### Data on entropy at 298 K, mean nearest-neighbour distance and Debye temperature for crystals of space group I4_1/amd

Values of entropy at 298 K, mean nearest-neighbour distance and Debye temperature are given for 9 crystals of space group I4_1/amd. All were calculated with PBEsol in VASP.

```
crystal  entropy at 298 K (J/(K·mol of atoms))  mean nearest-neighbour distance (Å)  elastic Debye temperature (K)
CaCrO4                                      20                               1.7667                          425.8
CaMoO4                                      23                               1.8653                          369.7
SrCu2O2                                     31                               1.9527                          309.7
CrB                                         13                               1.9531                         1008.4
HfO2                                        20                               2.0480                          341.0
ZrO2                                        19                               2.0667                          389.7
MoB                                         17                               2.0837                          760.5
WB                                          21                               2.0983                          564.8
LiAg                                        32                               2.7671                          244.9
```

Where the Debye temperature is higher, the entropy at 298 K is mostly lower. Against the trend, WB, although its Debye temperature (564.8 K) is higher than that of ZrO2 (389.7 K), has an entropy at 298 K of 21 J/(K·mol of atoms), which is higher than the 19 J/(K·mol of atoms) of ZrO2. Of all entries, CrB has the highest Debye temperature, 1008.4 K, and LiAg the lowest Debye temperature, 244.9 K. In CrB 1008.4 K, MoB 760.5 K, WB 564.8 K, only one element changes, and the Debye temperature decreases with each step down its group. Mean Debye temperature: 777.9 K for the 3 crystals that contain boron, 346.8 K for the rest.